## Maximum atomic spin moment, degree of spin polarisation near the Fermi level and density of states near the Fermi level for a set of crystals of space group R-3

Calculations with PBE in VASP provided the maximum atomic spin moment, degree of spin polarisation near the Fermi level and density of states near the Fermi level of the 13 crystals of space group R-3 in the table. Unlike the other columns, the mean atomic mass was derived from the formula.

```
crystal,max. spin moment of an atom (μB),degree of spin polarisation (%),DOS within 0.2 eV of the Fermi level (states/eV per atom),mean atomic mass (u)
MgRuO3,1.514,94.24,0.37,35
Sr2LaIrO6,1.151,91.53,0.37,60
MnFeO3,3.547,99.99,0.38,32
Ba2LaIrO6,1.144,90.54,0.38,70
Ca2LaIrO6,1.140,91.42,0.40,51
TiAlO3,0.838,99.68,0.40,25
TiFeO3,3.576,100.00,0.45,30
CaCrB2O6,2.071,100.00,0.46,21
FeNiSi2O6,3.713,100.00,0.48,27
Li2IrMoO6,0.571,65.72,0.48,40
CdCuC2O6,0.613,99.88,0.49,30
VCrO3,2.533,99.86,0.53,30
La2CoNiS6,0.486,12.02,0.55,59
```

The maximum atomic spin moment ranges from 0.486 μB for La2CoNiS6 to 3.713 μB for FeNiSi2O6. With some exceptions, the crystals with a larger maximum atomic spin moment are also those with a higher degree of spin polarisation near the Fermi level. Compared with CdCuC2O6, Sr2LaIrO6 has a larger maximum atomic spin moment (1.151 μB against 0.613 μB) and nevertheless a lower degree of spin polarisation near the Fermi level (91.53 % against 99.88 %). Averaged over the 3 crystals that contain iron, the maximum atomic spin moment is 3.612 μB, while the other crystals give a mean of 1.206 μB.